# Crystals of space group P3m1: elastic constant C44, shear modulus, elastic constant C33 and basal-plane product of resistivity and mean free path

Below are elastic constant C44, shear modulus, elastic constant C33 and basal-plane product of resistivity and mean free path for 9 crystals of space group P3m1. Every value comes from PBE calculations done in VASP 6.6.1.

<table>
<tr><th>crystal</th><th>C44 (GPa)</th><th>shear modulus (GPa)</th><th>C33 (GPa)</th><th>basal-plane product of resistivity and mean free path (×10⁻¹⁶ Ω m²)</th></tr>
<tr><td>NbMoCN</td><td>248.0</td><td>196.66</td><td>743.3</td><td>20.6</td></tr>
<tr><td>ZrWC</td><td>68.8</td><td>81.62</td><td>409.7</td><td>45.3</td></tr>
<tr><td>ZrWGe</td><td>71.1</td><td>34.36</td><td>228.3</td><td>15.3</td></tr>
<tr><td>Al3PN2</td><td>54.3</td><td>60.73</td><td>305.0</td><td>40.2</td></tr>
<tr><td>AlCoCu</td><td>51.1</td><td>55.00</td><td>255.7</td><td>11.2</td></tr>
<tr><td>WMoN2</td><td>50.4</td><td>74.54</td><td>626.7</td><td>10.9</td></tr>
<tr><td>HfMoC</td><td>41.4</td><td>59.15</td><td>384.1</td><td>20.2</td></tr>
<tr><td>ZrWN</td><td>104.7</td><td>116.75</td><td>414.0</td><td>13.9</td></tr>
<tr><td>AlWN2</td><td>74.3</td><td>103.67</td><td>551.4</td><td>16.3</td></tr>
</table>

For this set, shear modulus shows no obvious dependence on basal-plane product of resistivity and mean free path. With almost equal basal-plane product of resistivity and mean free path, 20.6 ×10⁻¹⁶ Ω m² for NbMoCN and 20.2 ×10⁻¹⁶ Ω m² for HfMoC, the two still end up far apart in shear modulus, at 196.66 GPa and 59.15 GPa.